**Calculated density of states near the Fermi level and Fermi velocity of crystals that contain copper**

For 9 crystals that contain copper, the density of states near the Fermi level and Fermi velocity were computed with r2SCAN+D3(BJ) using VASP, and the results are given in the table. For the relaxation of the structures, which was done first, PBE was used.

\begin{tabular}{lrrr}
\hline
crystal & structure & DOS within 0.2 eV of the Fermi level (states/eV per atom) & mean Fermi velocity (×10⁵ m/s) \\
\hline
Zn2CuAu & Heusler & 0.233 & 14.23 \\
ZnCu & CsCl type & 0.241 & 13.34 \\
InCu & R-3m & 0.356 & 12.43 \\
AlCu & R-3m & 0.315 & 9.63 \\
InCu & P3m1 & 0.367 & 9.16 \\
ZnCuSe2 & R3m & 0.511 & 4.28 \\
ZnCuSeS & P3m1 & 0.477 & 3.91 \\
CuO & P4\_2/mmc & 0.554 & 2.96 \\
CdCuS2 & P-4m2 & 0.800 & 2.92 \\
\hline
\end{tabular}

- At 14.23 ×10⁵ m/s, Zn2CuAu has the highest Fermi velocity in the table, and CdCuS2, at 2.92 ×10⁵ m/s, has the lowest.
- A higher Fermi velocity tends to go with a lower density of states near the Fermi level, although the relation is not strict.
- The tendency does not hold for InCu (R-3m) and AlCu: InCu (R-3m) has the higher Fermi velocity of the two, 12.43 ×10⁵ m/s against 9.63 ×10⁵ m/s, but its density of states near the Fermi level, 0.356 states/eV per atom, is higher than that of AlCu, 0.315 states/eV per atom.